Here we look at 9 crystals that contain sulfur. Their band gap and minimum optical phonon frequency, as listed below, are results of calculations with HSE06, performed in the unnamed code. Unlike the other columns, the mean atomic mass does not come from the calculations but from the formula of each crystal.

```
crystal,structure,band gap (eV),min. optical phonon at Γ (cm⁻¹),mean atomic mass (u)
LiGaS2,I-42d,4.20,123.6,35
AlCu2BS4,I-4,3.02,85.9,37
AlCuS2,I-42d,3.15,79.2,39
Ga3CuP2S2,P-4m2,1.85,74.9,50
GeSeS,P4/mbm,0.00,-108.4,61
HfZnCu2S4,I-42m,2.39,67.4,62
NbS,NiAs type,0.00,152.6,62
ZnAg2SnS4,I-4,1.69,38.8,66
TaS,NiAs type,0.00,106.2,107
```

Of the crystals in the table, NbS has the highest minimum optical phonon frequency, 152.6 cm⁻¹, and GeSeS has the lowest, -108.4 cm⁻¹. In this table, minimum optical phonon frequency and mean atomic mass show no clear relation to each other. The table lists phonon frequencies, and by convention an imaginary frequency is written as a negative number. When one appears, we conclude that the structure, in this form, is not stable.